**Crystals with the zinc-blende structure: formation energy and lattice parameter a**

Calculations with PET-MAD-S 1.6+D3(BJ) in UPET provided the formation energy and lattice parameter a of 9 crystals with the zinc-blende structure, which are summarized in the table below. The mean atomic mass requires no calculation of the crystal. It is obtained from the formula alone.

```
crystal	formation energy (eV/atom)	a (Å)	mean atomic mass (u)
InN	-0.154	4.9813	64
InSb	-0.208	6.5060	118
GaSb	-0.215	6.1030	96
AlSb	-0.222	6.1524	74
CuBr	-0.425	5.6113	72
GaAs	-0.442	5.6420	72
AlAs	-0.598	5.6533	51
GaN	-0.723	4.4842	42
BaS	-2.199	6.9790	85
```

At the upper end of the lattice parameter a column stands BaS with 6.9790 Å. At the lower end stands GaN with 4.4842 Å. There is a general tendency for the mean atomic mass to be higher in crystals whose lattice parameter a is larger. Not every pair follows the rule. For AlAs the lattice parameter a is 5.6533 Å and for CuBr it is 5.6113 Å, yet the mean atomic mass of AlAs (51 u) is lower than that of CuBr (72 u).